**Lattice parameter b and density across a set of crystals of space group P2_1/m**

Below are the lattice parameter b and density of 20 crystals of space group P2_1/m. All values come from calculations with PBE in CP2K 2026.2.

```
crystal	b (Å)	density (g/cm³)
LaHO2	3.9749	5.18
RbHO	4.2636	3.08
ZrTaSi2	3.7908	8.28
NbWSi4	4.6096	7.57
Ti2NiPtSi2	3.7428	7.96
ZrTiS4	3.7280	3.84
VCo2NiSi2	3.5631	6.76
Pt2SiGe	3.6869	12.58
ZrHfSe4	3.9536	6.84
ZrNbO4	3.5917	6.08
HfTiGe2	3.8514	8.84
CoNi2PtSi4	3.3961	7.76
YSc2N3	3.2911	4.84
YGa2N3	3.2118	5.55
Si4Ge3Sn	4.0526	3.97
Ni2SiGe	3.4216	6.90
ZrHfS4	3.8250	5.41
Pd2SiGe	3.5342	8.13
Nb2NiPtSi2	3.7767	9.42
TiTaSi4	3.5829	6.39
```

Across this set, the density does not follow the lattice parameter b in any clear way. Along the series Ni2SiGe 6.90 g/cm³, Pd2SiGe 8.13 g/cm³, Pt2SiGe 12.58 g/cm³, where one element moves down its group, the density rises at each step.